# Crystals that contain titanium: volume per atom and density

This table holds calculated volume per atom and density for 12 crystals that contain titanium. The method was BLYP+D3(BJ), and the unnamed program. The mean atomic mass in the table is not a result of the calculations. It follows directly from the chemical formula.

```
crystal  structure  volume per atom (Å³)  mean atomic mass (u)  density (g/cm³)
TiH      rock salt                   8.4                 24.44             4.83
TiO2      P4_2/mnm                  10.5                 26.62             4.22
TiO2        P2_1/c                   9.7                 26.62             4.54
TiO2          Pbcn                  10.3                 26.62             4.29
TiO2          C2/m                  10.9                 26.62             4.05
TiC      rock salt                   9.8                 29.94             5.06
Ti3Si        Fm-3m                  14.2                 42.92             5.01
BaTiO3        Amm2                  13.1                 46.64             5.93
BaTiO3         R3m                  13.1                 46.64             5.92
TiNi     CsCl type                  12.8                 53.28             6.92
TiCo     CsCl type                  12.4                 53.40             7.13
TiPd     CsCl type                  15.1                 77.14             8.49
```

The density ranges from 4.05 g/cm³ for TiO2 (C2/m) to 8.49 g/cm³ for TiPd. A higher density mostly goes together with a higher mean atomic mass in this table. Compared with TiO2 (P4_2/mnm), TiH has a higher density, 4.83 g/cm³ against 4.22 g/cm³. Its mean atomic mass, however, is lower: 24.44 u against 26.62 u. The volume per atom accounts for the density of TiO2 (P4_2/mnm) falling below that of TiH despite its heavier atoms: 10.5 Å³ for TiO2 (P4_2/mnm), against 8.4 Å³. As density equals mean atomic mass divided by volume per atom, the extra room more than offsets the additional mass. The mean density is 4.83 g/cm³ among the 6 crystals that contain oxygen and 6.24 g/cm³ among the remainder.